For 12 crystals of three elements, the minimum direct gaps given here were computed at the PBE+D3(BJ) level using GPAW 26.7.0. The mean atomic mass requires no calculation beyond the chemical formula of each crystal.

```
crystal       structure  mean atomic mass (u)  minimum direct gap (eV)
MgZnBr4            C2/m                 68.22                     3.46
Mg2H2O3           P-3m1                 14.09                     4.13
ZnPbTe2           P-6m2                131.94                     0.61
InB7N8             Amm2                 18.91                     0.75
W4SeS7               Cm                 86.56                     1.44
CeTeO      half-Heusler                 94.57                     0.75
NbBiI8             C2/m                131.71                     0.38
Zr2SeS3           P-3m1                 59.60                     1.00
Al3Ga5Te8          P3m1                 90.65                     0.89
LiAuI4           P2_1/c                118.58                     0.60
Ga4Se3S           P-6m2                 68.48                     0.76
SnPbS4             P3m1                 75.69                     0.70
```

Taken as a whole, the entries with a larger minimum direct gap show a lower mean atomic mass in most cases. A case that does not fit is the comparison of W4SeS7 (minimum direct gap 1.44 eV, mean atomic mass 86.56 u) with InB7N8 (minimum direct gap 0.75 eV, mean atomic mass 18.91 u), where the larger minimum direct gap is accompanied by a higher mean atomic mass. Among the crystals listed, Mg2H2O3 has the largest minimum direct gap, at 4.13 eV, while NbBiI8 has the smallest, at 0.38 eV. Although their minimum direct gaps are almost equal, at 0.75 eV and 0.76 eV, InB7N8 and Ga4Se3S differ markedly in mean atomic mass: 18.91 u against 68.48 u.